**Density of states near the Fermi level and defect formation energy of sulfur vacancies**

For 11 sulfur vacancies, the density of states near the Fermi level and defect formation energy were calculated with PBEsol. The program used was GPAW. The table below shows the results.

```
crystal      crystal structure                                                      defect  DOS within 0.4 eV of the Fermi level (states/eV per atom)  defect formation energy (eV)
MnS2                      Pa-3                                 S vacancy, cell of 23 atoms                                                      0.778                         2.475
CdCu3S4                   P3m1                   S vacancy (site 4 of 4), cell of 31 atoms                                                      0.564                         0.941
VS2                          –                          S vacancy, sheet, cell of 35 atoms                                                      0.544                        -0.086
WS3                       Imma                   S vacancy (3-fold site), cell of 31 atoms                                                      0.513                         1.975
Nb2CS                 P6_3/mmc                                 S vacancy, cell of 31 atoms                                                      0.452                         2.588
TaWMoS6                      –  S vacancy (next to 1 Mo and 2 Ta), sheet, cell of 26 atoms                                                      0.408                         3.126
Ti3SeS5                      –            S vacancy (site 2 of 5), sheet, cell of 26 atoms                                                      0.353                         2.058
CuS                   P6_3/mmc                   S vacancy (5-fold site), cell of 35 atoms                                                      0.353                         2.249
TaS2                         –                          S vacancy, sheet, cell of 35 atoms                                                      0.335                         0.456
Hf3Te2Se2S2                  –                          S vacancy, sheet, cell of 26 atoms                                                      0.328                         3.569
Sn4Te3S5                    Cm                   S vacancy (site 2 of 4), cell of 23 atoms                                                      0.283                         1.286
```

The S vacancy in Hf3Te2Se2S2 has the highest defect formation energy, 3.569 eV. The S vacancy in VS2 has the lowest, -0.086 eV. There is no clear trend linking the density of states near the Fermi level to the defect formation energy in this set of crystals. Two conventions apply to the defect energies: the defects are neutral, and atoms are exchanged with the pure elements.